## A table of Young's modulus, elastic constant C11 and mean nearest-neighbour distance for crystals with the rock-salt structure

For 10 crystals with the rock-salt structure, Young's modulus, elastic constant C11 and mean nearest-neighbour distance were computed with the unnamed plane-wave code at the r2SCAN+SOC level and are collected below.

| crystal | Young's modulus (GPa) | C11 (GPa) | mean nearest-neighbour distance (Å) |
|---|---|---|---|
| InSb | 57 | 114 | 3.05 |
| InP | 111 | 165 | 2.75 |
| NbC | 514 | 676 | 2.24 |
| SnS | 84 | 144 | 2.90 |
| SnTe | 73 | 124 | 3.18 |
| NbN | 338 | 678 | 2.21 |
| InN | 275 | 293 | 2.33 |
| InAs | 87 | 149 | 2.84 |
| HfN | 415 | 614 | 2.26 |
| SnSe | 80 | 136 | 3.01 |

Where the elastic constant C11 is higher, the mean nearest-neighbour distance is usually smaller. This does not hold for SnTe and InSb: SnTe has the higher elastic constant C11 (124 GPa against 114 GPa), but its mean nearest-neighbour distance is larger (3.18 Å against 3.05 Å). The largest mean nearest-neighbour distance in the table belongs to SnTe (3.18 Å), the smallest to NbN (2.21 Å).